Values of refractive indices at 589 nm calculated for crystals of three elements

For 15 crystals of three elements, the refractive indices at 589 nm given below were calculated with HSE06+BSE in VASP 6.6.1. The calculations rest on structures relaxed earlier with HSE06. The column of mean atomic mass is fixed by the composition and does not depend on the calculations.

| crystal | refractive index at 589 nm | mean atomic mass (u) |
|---|---|---|
| ZrGeO3 (cubic perovskite) | 3.08 | 42.37 |
| GeSiO3 (cubic perovskite) | 2.72 | 29.74 |
| CaTiO3 (cubic perovskite) | 2.51 | 27.19 |
| ScB3N4 (P-43m) | 2.47 | 16.68 |
| KTaO3 (cubic perovskite) | 2.43 | 53.61 |
| Be8S7O (Imm2) | 2.32 | 19.53 |
| SiGe6O8 (F-43m) | 2.25 | 39.46 |
| LaInO3 (cubic perovskite) | 2.24 | 60.35 |
| Ba2SnO4 (I4/mmm) | 2.13 | 65.34 |
| Be4SO3 (Imma) | 1.95 | 14.51 |
| MgSiO3 (Cmcm) | 1.84 | 20.08 |
| CaHF (P-43m) | 1.83 | 20.03 |
| Zn2SiO4 (I-42d) | 1.81 | 31.83 |
| CaHF (half-Heusler) | 1.78 | 20.03 |
| Ca4H3F5 (P-43m) | 1.72 | 21.53 |

No crystal in the table exceeds ZrGeO3 in refractive index at 589 nm, at 3.08, and none falls below Ca4H3F5, at 1.72. Across the table, the mean atomic mass varies without evident dependence on the refractive index at 589 nm. Splitting the table into the 3 crystals that contain germanium and the rest gives a mean refractive index at 589 nm of 2.68 for the first group and 2.09 for the second. The refractive index at 589 nm is 2.25 for SiGe6O8 and 2.24 for LaInO3, nearly equal, whereas the mean atomic mass is clearly different at 39.46 u and 60.35 u respectively.